For 8 point defects in crystals that contain indium, I calculated distance to the site's neighbours and change in volume per atom with SevenNet-l3i5 in SevenNet, and the table collects them.

```
crystal	crystal structure	defect	mean distance to neighbours (Å)	change in volume (%)
In3Ag12Au	Pmmm	8.33% Cd	3.011	1.03
Ga5InN6	Cm	C-doped, cell of 36 atoms	2.005	0.31
InGaZnO4	R3m	Ag-doped, cell of 28 atoms	2.273	0.18
In	P6_3/mmc	6.25% Sn	3.374	0.03
Ga2InSb2As	P3m1	P-doped, cell of 24 atoms	2.532	-1.31
In5As2P3	I-4m2	10% Si	2.357	-2.63
InP	zinc blende	Ni-doped, cell of 32 atoms	2.252	-3.17
In2AsP	R3m	25% Si	2.507	-4.99
```

No clear trend links change in volume per atom to distance to the site's neighbours in this set. The largest distance to the site's neighbours in the table belongs to In with 6.25% Sn at 3.374 Å, and the smallest to C-doped Ga5InN6 at 2.005 Å.